### Films with (111) faces: density of states near the Fermi level and work function

Below are density of states near the Fermi level and work function of 11 films with (111) faces. All values were calculated with r2SCAN using GPAW.

| crystal | crystal structure | film | DOS within 0.2 eV of the Fermi level (states/eV per atom) | work function (eV) |
|---|---|---|---|---|
| Sc(111) | fcc | 8.1 Å | 2.1 | 3.74 |
| ScZr2(111) | – | 8 Å, Zr at the surface | 2.4 | 4.23 |
| TaRu3(111) | Cu3Au type | 6.7 Å | 1.1 | 4.75 |
| Zr(111) | fcc | 5.1 Å | 1.8 | 4.19 |
| Al(111) | fcc | 14.0 Å | 0.4 | 4.05 |
| InPt3(111) | Cu3Au type | 6.9 Å | 0.8 | 5.00 |
| Cr(111) | bcc | 7.3 Å | 0.8 | 4.27 |
| CoSi2(111) | fluorite | 15.3 Å | 0.5 | 5.23 |
| Ga2Au(111) | antifluorite | 7.0 Å | 0.4 | 4.26 |
| YIn3(111) | Cu3Au type | 5.3 Å | 0.7 | 3.54 |
| Ag(111) | – | 9 Å, Ag at the surface | 0.3 | 4.47 |

- Sorting by work function gives no recognizable pattern in density of states near the Fermi level.
- A pair close in work function is ScZr2(111) and Ga2Au(111) (4.23 eV, 4.26 eV). Their densities of states near the Fermi level are 2.4 states/eV per atom and 0.4 states/eV per atom.
- The density of states near the Fermi level is highest for ScZr2(111) at 2.4 states/eV per atom and lowest for Ag(111) at 0.3 states/eV per atom.